## Surface energy and mean nearest-neighbour distance of films with (10-10) faces

The 17 films with (10-10) faces in the table are listed with their surface energy and mean nearest-neighbour distance. These were obtained from calculations with PET-OMAD-S+D3(BJ) in UPET.

| crystal | crystal structure | film | surface energy (J/m²) | mean nearest-neighbour distance (Å) |
|---|---|---|---|---|
| InAs(10-10) | wurtzite | 3.7 Å | 0.6 | 2.59 |
| InP(10-10) | wurtzite | 10.8 Å | 0.9 | 2.49 |
| CdS(10-10) | wurtzite | 14.3 Å | 0.6 | 2.47 |
| GaAs(10-10) | wurtzite | 10.4 Å | 0.9 | 2.40 |
| Al6SbAs3P2(10-10) | P31m | 12.0 Å | 1.1 | 2.39 |
| AlP(10-10) | wurtzite | 16.6 Å | 1.2 | 2.32 |
| ZnS(10-10) | wurtzite | 16.4 Å | 0.7 | 2.27 |
| SrNiO3(10-10) | P6_3mc | 13.9 Å | 1.0 | 2.00 |
| Mg2ZnO3(10-10) | P-3m1 | 10.4 Å | 3.2 | 1.99 |
| ScGaN2(10-10) | R-3m | 4.5 Å | 2.9 | 1.92 |
| ZnO(10-10) | wurtzite | 11.2 Å | 1.3 | 1.91 |
| AlInO3(10-10) | P6_3/mmc | 8.5 Å | 1.4 | 1.90 |
| AlGa5N6(10-10) | P31m | 14.3 Å | 2.3 | 1.89 |
| GaN(10-10) | wurtzite | 8.3 Å | 2.1 | 1.87 |
| InCuO2(10-10) | R-3m | 4.8 Å | 1.8 | 1.87 |
| GaAlN2(10-10) | R-3m | 5.1 Å | 3.0 | 1.82 |
| AlN(10-10) | wurtzite | 8.1 Å | 2.7 | 1.82 |

With mean nearest-neighbour distance values of 1.92 Å and 1.91 Å, ScGaN2(10-10) and ZnO(10-10) are nearly alike in this respect, yet their surface energy is 2.9 J/m² and 1.3 J/m², respectively. Crystals with a larger mean nearest-neighbour distance mostly have a lower surface energy. An exception: Mg2ZnO3(10-10), with a larger mean nearest-neighbour distance than InCuO2(10-10) (1.99 Å against 1.87 Å), has a surface energy of 3.2 J/m², which is higher than the 1.8 J/m² of InCuO2(10-10). Of the crystals in the table, 5 contain nitrogen. Their mean surface energy is 2.6 J/m², against 1.2 J/m² for the remaining ones.